## Computed shear modulus, longitudinal speed of sound and Debye temperature of selected crystals of space group I-4m2

The table lists the shear modulus, longitudinal speed of sound and Debye temperature of 7 crystals of space group I-4m2, calculated with PBE in VASP.

| crystal | shear modulus (GPa) | longitudinal speed of sound (km/s) | elastic Debye temperature (K) |
|---|---|---|---|
| Cd3Hg2Te4Se | 13 | 2.94 | 148.3 |
| Si2Ge3Sn | 45 | 5.22 | 360.1 |
| CdHg4S5 | 16 | 3.29 | 173.2 |
| ZrNiPtSi2 | 63 | 5.41 | 362.6 |
| YSc2InN4 | 118 | 7.61 | 639.5 |
| Hg5Te3Se2 | 13 | 2.69 | 135.0 |
| ZrGeO4 | 54 | 6.96 | 475.1 |

The two orderings, by longitudinal speed of sound and by Debye temperature, are the same for all crystals in the table. Grouping the table by whether the crystals contain mercury gives a mean Debye temperature of 152.2 K for those 3 crystals and 459.3 K for the others. The Debye temperature ranges from 135.0 K for Hg5Te3Se2 to 639.5 K for YSc2InN4.